## Crystals that contain gallium: formation energies

In Quantum ESPRESSO, with PBE, the formation energies were calculated for 11 crystals that contain gallium, and the table reports the results. From the formula alone follows the mean atomic mass, which is therefore not a calculated quantity.

| crystal | structure | mean atomic mass (u) | formation energy (eV/atom) |
|---|---|---|---|
| AlGaB2N4 | P3m1 | 22 | −0.672 |
| Y2Al3GaN6 | Cm | 34 | −1.154 |
| Al2GaInN4 | P3m1 | 37 | −0.704 |
| SrGaNO2 | P4/mmm | 41 | −1.013 |
| AlGa4SbN6 | P3m1 | 43 | −0.321 |
| AlGa3Sb2P2 | I2_12_12_1 | 68 | −0.249 |
| AlGa2In3As3P3 | P31m | 69 | −0.276 |
| Ga7Sb3P4 | Cm | 70 | −0.258 |
| GaCuAsBr | I2_12_12_1 | 72 | −0.232 |
| Ga4SbAs5 | Cm | 78 | −0.210 |
| GaIn5As6 | Cm | 91 | −0.252 |

The highest formation energy in the table belongs to Ga4SbAs5 (−0.210 eV/atom), the lowest to Y2Al3GaN6 (−1.154 eV/atom). Crystals with a higher formation energy mostly have a higher mean atomic mass as well.

Compare AlGaB2N4 and SrGaNO2. Although the formation energy of AlGaB2N4 is higher (−0.672 eV/atom against −1.013 eV/atom), its mean atomic mass (22 u) is lower than the 41 u of SrGaNO2. Averaged over the 5 crystals that contain nitrogen, the formation energy comes to −0.773 eV/atom. For the others the mean is −0.246 eV/atom.